The table below lists the density, mean nearest-neighbour distance and shear modulus I have calculated so far for 10 crystals that contain aluminium, using GFN1-xTB in tblite. I list the mean atomic mass for reference. It comes from the chemical formula, not from the calculations.

```
crystal,structure,density (g/cm³),mean nearest-neighbour distance (Å),mean atomic mass (u),shear modulus (GPa)
AlGa4As5,Cm,4.79,2.4686,68.05,28.90
GaAlAs2,P4/mmm,5.71,2.6066,61.64,27.34
AlGaIn3P5,C222_1,4.05,2.4878,59.60,29.80
AlGa2As2P,Imm2,4.23,2.4133,57.87,32.63
AlGa3In2P6,C2,3.89,2.4297,54.30,34.60
Al5BAs6,Pmm2,4.11,2.2989,49.60,31.98
Al3Ga3AsP5,Pmm2,3.27,2.4053,43.33,33.82
Al3GaInP5,Imm2,3.10,2.4263,42.04,34.08
Al5GaSbP5,Cm,3.02,2.3973,40.11,34.98
Al4GaInP6,C222,2.96,2.4168,39.86,34.61
```

On the whole, a lower shear modulus is mostly found in the crystals whose density is higher. The trend fails for AlGa2As2P and AlGaIn3P5. AlGa2As2P leads in density, 4.23 g/cm³ to 4.05 g/cm³, and yet its shear modulus of 32.63 GPa is higher than the 29.80 GPa of AlGaIn3P5. I find the highest shear modulus for Al5GaSbP5, at 34.98 GPa, and the lowest shear modulus for GaAlAs2, at 27.34 GPa.